### Table of crystals that contain indium with their mean nearest-neighbour distances

Calculations with SevenNet-0, run in SevenNet, provide the mean nearest-neighbour distances of the 12 crystals that contain indium in the table below. The formula alone fixes the mean atomic mass, so this column does not depend on the calculations.

| crystal | structure | mean nearest-neighbour distance (Å) | mean atomic mass (u) |
|---|---|---|---|
| In3Cu2Au2Sn | Pmm2 | 2.737 | 123.0 |
| Al2InBSb4 | Pmm2 | 2.517 | 83.3 |
| InAg2IN2 | I-4m2 | 2.387 | 80.9 |
| ScAlGaInSe6 | Cm | 2.545 | 73.0 |
| Al2In2As3N | Pm | 2.262 | 65.3 |
| InAgO2 | P6_3/mmc | 2.135 | 63.7 |
| AlIn4N5 | I4/mmm | 2.229 | 55.6 |
| ZnIn2O4 | Pnma | 2.022 | 51.3 |
| AlGa2InP4 | Cm | 2.404 | 50.6 |
| YAlIn2N4 | Pmm2 | 2.239 | 50.2 |
| AlGaIn2N4 | I-4 | 1.991 | 47.8 |
| Zn3AlInO6 | R3m | 1.978 | 39.4 |

Of all entries, In3Cu2Au2Sn has the largest mean nearest-neighbour distance, at 2.737 Å, and Zn3AlInO6 the smallest mean nearest-neighbour distance, at 1.978 Å. Crystals with a larger mean nearest-neighbour distance mostly have a higher mean atomic mass as well. AlGa2InP4 runs against this tendency: its mean nearest-neighbour distance is larger than that of InAgO2 (2.404 Å against 2.135 Å), yet its mean atomic mass is lower (50.6 u against 63.7 u).